Using VASP 6.6.1 at the PBE+D3(BJ) level, the density and volume per atom were computed for 18 crystals that contain selenium, and the table below reports them. The mean atomic mass is taken from the chemical formula and does not depend on the calculations.

```
crystal,mean atomic mass (u),density (g/cm³),volume per atom (Å³)
GaBi5Te5Se4 (P3m1),137.90,7.7,29.8
Bi4TeSe4O (Cm),129.54,7.6,28.2
GaTlTeSe (P6_3mc),120.17,6.7,29.9
In4SeS3 (R3m),79.30,4.9,27.0
Mo4Te5Se3 (Pm),104.89,7.6,22.8
Bi3SbTe3Se3 (Cm),136.84,7.4,30.5
Nb2W2Se7S (Pm),94.86,7.8,20.2
WMoTe2Se2 (P-6m2),115.49,8.8,21.9
HfPt3Se7S (Pm),112.38,8.8,21.1
Hf3Se2S4 (C2/m),91.29,6.7,22.5
Sn2Te2SeS (Cm),100.61,6.2,27.1
Ti2W2SeS7 (Pm),63.90,5.8,18.1
Al4TeSe2S (P3),53.19,3.5,25.2
As2Se3 (R-3m),77.35,5.7,22.4
TiSn2SeS5 (P3m1),58.28,4.5,21.6
Nb2W2Se3S5 (P3m1),79.23,7.0,18.9
Sb8Te5SeS6 (Pm),94.17,5.7,27.6
Sn2TeSe3 (P-3m1),100.32,6.2,26.7
```

Across the table, crystals with a higher mean atomic mass mostly have a higher density as well, although the link is not strict. Not every pair fits the tendency. The mean atomic mass of GaTlTeSe (120.17 u) is higher than that of Nb2W2Se7S (94.86 u), but the density of GaTlTeSe, 6.7 g/cm³, is lower than the 7.8 g/cm³ found for Nb2W2Se7S. The atoms of GaTlTeSe are heavier than those of Nb2W2Se7S, yet GaTlTeSe is less dense. The reason lies in the volume, since each atom occupies 29.9 Å³ in GaTlTeSe and only 20.2 Å³ in Nb2W2Se7S, and density follows from mass divided by volume per atom. Calculations of this kind do not show whether all of these crystals can be made, and some of them exist only on paper.